**Density of states near the Fermi level and degree of spin polarisation near the Fermi level of crystals that contain cobalt**

The table lists the density of states near the Fermi level and degree of spin polarisation near the Fermi level of 14 crystals that contain cobalt, calculated with r2SCAN in VASP 6.6.1. A relaxation with LDA provides the crystal structures used here.

```
crystal,structure,DOS within 0.2 eV of the Fermi level (states/eV per atom),degree of spin polarisation (%)
CoGeBi2O6,R3,0.503,100.0
Mn2Co4GeSb,R-3m,0.216,98.6
LaCo3B,Pm-3m,0.484,74.9
InTlCo4,P-6m2,1.180,73.2
Fe5Co3Ni2,P4/mmm,0.844,71.6
Ca2FeCoO6,Fm-3m,0.389,65.6
CoPd,P-3m1,0.710,64.4
Ba2FeCoO6,Fm-3m,0.400,59.8
Fe2CoPtB2,Fmm2,0.478,52.4
Mn2Fe5Co3,P4/mmm,0.458,45.0
Co3Ag3Sn2,R3m,0.481,35.3
FeCoPb2O6,Fm-3m,0.485,31.0
MnZn3Be3Co,P-4m2,0.401,19.9
CoWAs,P4/nmm,0.516,1.5
```

- Knowing the degree of spin polarisation near the Fermi level tells us little about the density of states near the Fermi level here.
- We split the table: the 3 crystals that contain manganese average 0.358 states/eV per atom in density of states near the Fermi level, the others 0.588 states/eV per atom.
- The density of states near the Fermi level ranges from 0.216 states/eV per atom for Mn2Co4GeSb to 1.180 states/eV per atom for InTlCo4.